**Table of effective electron mass and band gap for crystals of four elements**

The following table covers 20 crystals of four elements. Their effective electron mass and band gap are not measured values but results of rev-vdW-DF2 calculations that I carried out with CP2K 2026.2. Before these calculations, I relaxed the crystal structures with r2SCAN. I obtained the mean atomic mass from the formula, not from the calculations.

| crystal | structure | electron mass (mₑ) | mean atomic mass (u) | band gap (eV) |
|---|---|---|---|---|
| ZrZnAl2N4 | Pm | 0.357 | 33 | 2.496 |
| AlGa4BN6 | P3m1 | 0.261 | 33 | 2.410 |
| Sc2AlInN4 | Pmm2 | 0.543 | 36 | 1.200 |
| LaYAl2O6 | Imm2 | 0.687 | 38 | 4.089 |
| Sc2GaInN4 | Pmm2 | 0.486 | 41 | 1.505 |
| HfZnAl2N4 | Pm | 0.331 | 44 | 2.502 |
| Sr2TaAlO6 | P4/mmm | 0.430 | 48 | 1.163 |
| Ba3ZrTi2O9 | Pmm2 | 0.698 | 50 | 2.083 |
| Sr2AlBiO6 | Fm-3m | 0.177 | 51 | 0.473 |
| Ba2ScNbO6 | P4/mmm | 0.433 | 51 | 0.505 |
| NaLiSn4Cl10 | I422 | 0.580 | 54 | 2.747 |
| CsLiSn4Cl10 | I422 | 0.614 | 61 | 2.901 |
| Ba2ZrPbO6 | I4/m | 0.365 | 67 | 2.257 |
| TaCu3SeS3 | R3m | 1.177 | 68 | 1.821 |
| Ba4Zr3HfS12 | P-1 | 0.282 | 69 | 1.038 |
| Ba2ZrHfS6 | P2_1/c | 0.283 | 74 | 1.106 |
| TaCu3Se3S | R3m | 1.100 | 80 | 1.638 |
| ZnSiPbSe4 | I-4 | 0.652 | 88 | 0.978 |
| CsLuBr2Cl2 | R3m | 0.340 | 90 | 4.147 |
| ZnSnPbSe4 | I-4 | 0.659 | 101 | 0.602 |

Across this set, the mean atomic mass gives no reliable indication of the effective electron mass.